Comparing volume per atom and density across crystals that contain sodium

The table below gives the volume per atom and density for 19 crystals that contain sodium. All numbers come from PBE calculations run in the unnamed plane-wave code.

| crystal | volume per atom (Å³) | density (g/cm³) |
|---|---|---|
| NaB5 (Immm) | 8.61 | 2.5 |
| Na2H5 (I4/mmm) | 14.71 | 0.8 |
| NaTa3O2 (P4/mmm) | 15.28 | 10.8 |
| NaBe3 (Cmmm) | 15.57 | 1.3 |
| Na2Nb2O (P4/mmm) | 19.14 | 4.3 |
| NaBe (CsCl type) | 19.35 | 1.4 |
| NaAg (WC type) | 21.47 | 5.1 |
| Na3PdB (Pmm2) | 23.72 | 2.6 |
| NaTi3Bi2 (P6/mmm) | 24.41 | 6.6 |
| Na3ZrB (Pm-3m) | 24.92 | 2.3 |
| NaSc (CsCl type) | 27.86 | 2.0 |
| Na2Cl (Cmmm) | 28.63 | 1.6 |
| NaBi (P4/mmm) | 28.96 | 6.7 |
| KNa2Rh (P4/mmm) | 30.59 | 2.6 |
| Na3Sb2 (R-3c) | 30.74 | 3.4 |
| NaCd (rock salt) | 31.97 | 3.5 |
| Na3VS (Pm-3m) | 34.89 | 1.4 |
| Rb2Na (cubic Laves) | 77.83 | 1.4 |
| Rb2Na (antifluorite) | 80.81 | 1.3 |

The largest volume per atom in the table belongs to Rb2Na (antifluorite) (80.81 Å³). The smallest volume per atom belongs to NaB5 (8.61 Å³). I could not find a clear trend between the volume per atom and the density in this table. We use a simple relation for density. It equals the mean atomic mass over the volume per atom. For units of u and Å³, the factor 1.6605 gives g/cm³.